**Point defects in crystals that contain aluminium: density of states near the Fermi level and maximum atomic spin moment**

The following table gives density of states near the Fermi level and maximum atomic spin moment for 10 point defects in crystals that contain aluminium, as calculated by VASP at the PBEsol level. Before the property calculations, each structure was relaxed with PBE.

```
crystal,crystal structure,defect,DOS within 0.4 eV of the Fermi level (states/eV per atom),max. spin moment of an atom (μB)
V3Al3C4O4,Pm,25% F,0.35,1.68
Al2CoRu,Heusler,"Mo-doped, cell of 32 atoms",0.53,1.02
AlNi,R-3m,"Fe-doped, +1.6% biaxial strain in the (0001) plane, cell of 32 atoms",0.53,1.86
Na2Al2SiGe,P4mm,"Ti-doped, cell of 24 atoms",0.30,1.01
Al3FeCo4,Im-3m,"Co vacancy, cell of 31 atoms",0.57,2.65
TiAlCoPt,Pmmm,25% Sc,0.71,0.79
AlCo2Ni,I4/mmm,20% Cd,1.19,1.41
AlFe,CsCl type,"Sn-doped, cell of 32 atoms",1.08,0.87
Al2CuRh,P4/mmm,25% Fe,0.37,0.00
Mn2Al5,P4/mbm,12.5% Zn,0.50,2.02
```

No clear dependence of density of states near the Fermi level on maximum atomic spin moment is apparent in these data. The largest maximum atomic spin moment in the table is that of the Co vacancy in Al3FeCo4 (2.65 μB), the smallest that of Al2CuRh with 25% Fe (0.00 μB).